This table holds calculated values of the density, minimum optical phonon frequency and volume per atom for 7 crystals of four elements, obtained with PBE in VASP 6.6.1. We take the mean atomic mass directly from the formula rather than from the calculations.

```
crystal             density (g/cm³)  min. optical phonon at Γ (cm⁻¹)  volume per atom (Å³)  mean atomic mass (u)
MgZnGa4O8 (F-43m)               5.4                            127.1                 10.81                 35.47
Li2ScInO4 (I-4m2)               4.5                            120.6                 10.97                 29.71
AlGa2As2P (P3m1)                4.2                             62.0                 22.70                 57.87
Y2Pt2BiSb (R3m)                10.0                             61.8                 24.85                149.79
Sc2AlCu3O6 (C2/m)               4.6                             59.0                 12.12                 33.63
MgCd3Te2S2 (P3m1)               4.7                             24.8                 30.12                 85.11
Ga2In2Te3Se (Fmm2)              5.7                            −39.2                 30.32                103.86
```

The density is highest for Y2Pt2BiSb, at 10.0 g/cm³, and lowest for AlGa2As2P, at 4.2 g/cm³. Where the mean atomic mass is higher, the density is mostly higher too.

The tendency does not hold for AlGa2As2P and Sc2AlCu3O6. With 57.87 u against 33.63 u, AlGa2As2P has the higher mean atomic mass, yet its density is lower: 4.2 g/cm³ against 4.6 g/cm³. What makes AlGa2As2P less dense than Sc2AlCu3O6 is the space its atoms occupy, 22.70 Å³ per atom against 12.12 Å³. This more than compensates for their higher mean mass. With PBE, volumes typically come out slightly above measured values, and densities correspondingly slightly below. Negative entries in the phonon table represent imaginary frequencies. Where such a value appears, the structure is unstable in the form given.